Table of density of states near the Fermi level and substitution energy for point defects in crystals that contain aluminium

The table below gives the density of states near the Fermi level and substitution energy of 9 point defects in crystals that contain aluminium, calculated with LDA in Quantum ESPRESSO 7.5.

| crystal | crystal structure | defect | DOS within 0.4 eV of the Fermi level (states/eV per atom) | substitution energy (eV) |
|---|---|---|---|---|
| AlRu | CsCl type | Si-doped, cell of 32 atoms | 0.7 | −0.59 |
| AlNi | CsCl type | In-doped, cell of 32 atoms | 0.4 | 1.48 |
| Ta3AlC2 | P6_3/mmc | Si-doped, cell of 48 atoms | 0.2 | 0.24 |
| AlInSbN | R3m | Si-doped, cell of 28 atoms | 0.2 | 0.68 |
| NbCrAlC | P6_3mc | Cl-doped, cell of 32 atoms | 0.6 | 2.16 |
| Al6Co | R-3m | Sn-doped, cell of 28 atoms | 0.5 | 0.98 |
| Al5GaPN5 | P3m1 | Cd-doped, cell of 36 atoms | 0.0 | 2.91 |
| Al3InC3 | P-6m2 | Tl-doped, cell of 28 atoms | 0.3 | 0.48 |
| Al2Cu | I4/mcm | Li-doped, cell of 24 atoms | 0.3 | 0.57 |

At 0.7 states/eV per atom, the density of states near the Fermi level of Si-doped AlRu is the highest in the table. The density of states near the Fermi level of Cd-doped Al5GaPN5, at 0.0 states/eV per atom, is the lowest. There is no evident connection here between substitution energy and density of states near the Fermi level. Each defect is neutral. Its energy is given for exchange of atoms with the pure elements.